### Table of formation energy and net spin moment per atom for crystals of space group Amm2

The following 17 crystals of space group Amm2 were calculated with PBE in VASP 6.6.1, and the table gives their formation energy and net spin moment per atom. The column of mean atomic mass is included for reference and is determined by composition alone.

```
crystal     formation energy (eV/atom)  net moment per atom (μB)  mean atomic mass (u)
Fe3Os9B5                          0.02                      0.10                   114
Fe2Co2NiPt                       −0.04                      1.68                    81
MnRu11C4                          0.28                      0.15                    76
Mn5FeSn2                          0.10                      1.32                    71
TiCoMo                           −0.11                      0.09                    68
Co9Ag                             0.14                      1.47                    64
Ca5Fe17Ge8                       −0.14                      1.10                    58
Fe2WB3                           −0.31                      0.51                    55
TiFe2Co                          −0.14                      1.18                    55
Mn5Si2Ge                         −0.24                      1.51                    50
YTi2Co3Si3                       −0.68                      0.00                    50
VMn3Mo2C4                         0.16                      0.00                    46
ScAlCo                           −0.48                      0.05                    44
ScAlNi                           −0.59                      0.00                    44
ZrMn2WO8                         −2.08                      0.67                    43
Ca4Mn5P5                         −0.56                      0.81                    42
MnAl12Co                         −0.19                      0.00                    31
```

Crystals with a higher formation energy tend to have a higher mean atomic mass as well, though not in every case. A counterexample is MnAl12Co against YTi2Co3Si3: its formation energy is higher (−0.19 eV/atom against −0.68 eV/atom), but its mean atomic mass of 31 u is lower than the 50 u of YTi2Co3Si3. At the upper end of the formation energy range is MnRu11C4 with 0.28 eV/atom. At the lower end is ZrMn2WO8 with −2.08 eV/atom.